We calculated the formation energies of 10 crystals of space group P3m1 with PBE, using VASP. The results are listed below. The mean atomic mass was obtained from the formula and is not an output of the runs.

```json
[
  {"crystal": "ZrHfWN3", "formation energy (eV/atom)": -1.11, "mean atomic mass (u)": 82.60},
  {"crystal": "ScAlGa4N6", "formation energy (eV/atom)": -0.78, "mean atomic mass (u)": 36.24},
  {"crystal": "Ta2NbVC2", "formation energy (eV/atom)": -0.56, "mean atomic mass (u)": 88.30},
  {"crystal": "Cd2TeS", "formation energy (eV/atom)": -0.50, "mean atomic mass (u)": 96.12},
  {"crystal": "NaBiTeSe", "formation energy (eV/atom)": -0.48, "mean atomic mass (u)": 109.64},
  {"crystal": "Si5Ge", "formation energy (eV/atom)": 0.01, "mean atomic mass (u)": 35.51},
  {"crystal": "HgPd5", "formation energy (eV/atom)": 0.04, "mean atomic mass (u)": 122.12},
  {"crystal": "Ag2AuSn", "formation energy (eV/atom)": 0.06, "mean atomic mass (u)": 132.85},
  {"crystal": "RuMoN2", "formation energy (eV/atom)": 0.11, "mean atomic mass (u)": 56.26},
  {"crystal": "Si6SnC9", "formation energy (eV/atom)": 0.46, "mean atomic mass (u)": 24.71}
]
```

The formation energy does not follow the mean atomic mass in any clear way here. The formation energy is highest for Si6SnC9, at 0.46 eV/atom, and lowest for ZrHfWN3, at -1.11 eV/atom.